For 11 point defects in crystals that contain aluminium I ran r2SCAN+SOC calculations in the unnamed plane-wave code to get the change in volume per atom and density of states near the Fermi level. The values are in the table.

| crystal | crystal structure | defect | change in volume (%) | DOS within 0.4 eV of the Fermi level (states/eV per atom) |
|---|---|---|---|---|
| Al6Ni3PtRu2 | P4/mmm | 4.17% Ge | 0.3 | 0.37 |
| Nb4Al3 | P6/mmm | Zn-doped, cell of 28 atoms | -0.4 | 0.73 |
| AlCo2Si2 | P-3m1 | Zn-doped, cell of 45 atoms | 0.0 | 0.35 |
| MnAl12 | Im-3 | In-doped, cell of 26 atoms | 2.0 | 0.29 |
| TaAl3 | I4/mmm | Sc-doped, cell of 36 atoms | 1.1 | 0.21 |
| AlRu | CsCl type | 6.25% Sb | 1.5 | 0.68 |
| Nb2Al3Cu | P6_3/mmc | 8.33% Pd | 0.3 | 0.32 |
| Al4PN3 | P3m1 | Ge-doped, cell of 32 atoms | -0.1 | 0.10 |
| Al | fcc | Bi-doped, cell of 36 atoms | 3.3 | 0.37 |
| TiAl3 | I4/mmm | 4.17% Hg | 1.0 | 0.39 |
| AlCo | CsCl type | Si-doped, cell of 32 atoms | -0.7 | 0.52 |

The change in volume per atom does not follow the density of states near the Fermi level in any obvious way here.